### Computed band gaps of crystals of three elements

The values of band gaps in the table come from rSCAN calculations in VASP on 10 crystals of three elements. The structures come from a prior relaxation with HSE06. We derive the mean atomic mass from the formula, not from the calculations.

```
crystal,structure,mean atomic mass (u),band gap (eV)
InPF6,R-3,32,5.23
SnSiO4,P6_3,35,3.83
SnSiO4,P321,35,3.00
Zn2SnO4,Cmmm,45,1.31
SrMg2As2,P-3m1,57,1.69
Zn2PbO4,Cmmm,57,0.39
PbTiO3,P4mm,61,2.26
Ag2GeS3,Cmc2_1,64,0.97
Ru4Si3Ge,R3,70,0.23
ZnSnAs2,I-42d,83,0.28
```

- At 5.23 eV, the band gap of InPF6 exceeds that of every other crystal here, and at 0.23 eV, the band gap of Ru4Si3Ge falls below all the rest.
- Crystals with a larger band gap mostly have a lower mean atomic mass.
- An exception is PbTiO3, whose band gap of 2.26 eV is larger than that of Zn2SnO4 (1.31 eV), while its mean atomic mass, 61 u, is higher than that of Zn2SnO4, 45 u.
- Splitting the table, we find a mean band gap of 0.66 eV for the 3 crystals that contain zinc and of 2.46 eV for all others.